Table of band gaps for crystals of space group P3m1 that contain tellurium

Below are 6 crystals of space group P3m1 that contain tellurium with their band gaps. The values come from calculations with PBEsol, run in FLEUR. All calculations start from structures relaxed with r2SCAN. Unlike the other values, the mean atomic mass follows directly from the formula.

```
crystal     mean atomic mass (u)  band gap (eV)
CdPbTe2                      144           0.78
HgCdTe2                      142           0.00
ZnHg2Te3                     142           0.00
ZnCd2Te3                     112           0.57
Zn2CdTeSe2                    88           0.00
MgZnTe2                       86           1.22
```

Sorting these crystals by mean atomic mass gives no clear order in band gap. CdPbTe2 and HgCdTe2 nearly match in mean atomic mass, at 144 u and 142 u. They differ clearly in band gap, at 0.78 eV and 0.00 eV.